Below are 16 crystals with the rutile structure. Their band gaps come from PBE calculations carried out in FLEUR MaX-R8.1. Each crystal structure had been relaxed with PBEsol beforehand. The mean atomic mass is not a result of the calculations. It follows from the formula. PBE usually underestimates band gaps compared with measurement.

```json
[
  {"crystal": "PbH2", "mean atomic mass (u)": 69.7, "band gap (eV)": 0.000},
  {"crystal": "ZrO2", "mean atomic mass (u)": 41.1, "band gap (eV)": 3.677},
  {"crystal": "MgH2", "mean atomic mass (u)": 8.8, "band gap (eV)": 3.709},
  {"crystal": "BeH2", "mean atomic mass (u)": 3.7, "band gap (eV)": 3.491},
  {"crystal": "RhSe2", "mean atomic mass (u)": 87.0, "band gap (eV)": 0.000},
  {"crystal": "HfO2", "mean atomic mass (u)": 70.2, "band gap (eV)": 4.000},
  {"crystal": "WO2", "mean atomic mass (u)": 71.9, "band gap (eV)": 0.000},
  {"crystal": "SnS2", "mean atomic mass (u)": 60.9, "band gap (eV)": 0.000},
  {"crystal": "TiO2", "mean atomic mass (u)": 26.6, "band gap (eV)": 1.890},
  {"crystal": "HgH2", "mean atomic mass (u)": 67.5, "band gap (eV)": 1.722},
  {"crystal": "MgF2", "mean atomic mass (u)": 20.8, "band gap (eV)": 7.111},
  {"crystal": "PdF2", "mean atomic mass (u)": 48.1, "band gap (eV)": 0.000},
  {"crystal": "SnSe2", "mean atomic mass (u)": 92.2, "band gap (eV)": 0.000},
  {"crystal": "NiF2", "mean atomic mass (u)": 32.2, "band gap (eV)": 1.397},
  {"crystal": "IrO2", "mean atomic mass (u)": 74.7, "band gap (eV)": 0.000},
  {"crystal": "CaH2", "mean atomic mass (u)": 14.0, "band gap (eV)": 2.760}
]
```

Along TiO2 1.890 eV, ZrO2 3.677 eV, HfO2 4.000 eV, where one element is replaced by the next in its group, the band gap grows step by step. A larger band gap tends to go with a lower mean atomic mass in this table. For HfO2 and NiF2, the band gap is 4.000 eV and 1.397 eV, and the mean atomic mass is 70.2 u and 32.2 u. Here the crystal with the larger band gap has the higher mean atomic mass, against the tendency.